### Crystals with the zinc-blende structure: lattice parameter a and effective electron mass

The table below lists lattice parameter a and effective electron mass for 11 crystals with the zinc-blende structure, calculated with LDA in GPAW.

| crystal | a (Å) | electron mass (mₑ) |
|---|---|---|
| BN | 3.579 | 0.38 |
| BeTe | 5.556 | 0.34 |
| GeC | 4.543 | 0.32 |
| AlP | 5.437 | 0.31 |
| BP | 4.493 | 0.31 |
| GaP | 5.435 | 0.30 |
| BAs | 4.739 | 0.29 |
| SiC | 4.335 | 0.29 |
| ZnS | 5.288 | 0.17 |
| GaN | 4.516 | 0.16 |
| InP | 5.816 | 0.05 |

Lattice parameter a and effective electron mass show no clear relation in this table. The lattice parameter a of GeC (4.543 Å) is close to that of GaN (4.516 Å). Their effective electron mass values, 0.32 mₑ and 0.16 mₑ, are not. The largest effective electron mass in the table belongs to BN (0.38 mₑ), the smallest to InP (0.05 mₑ).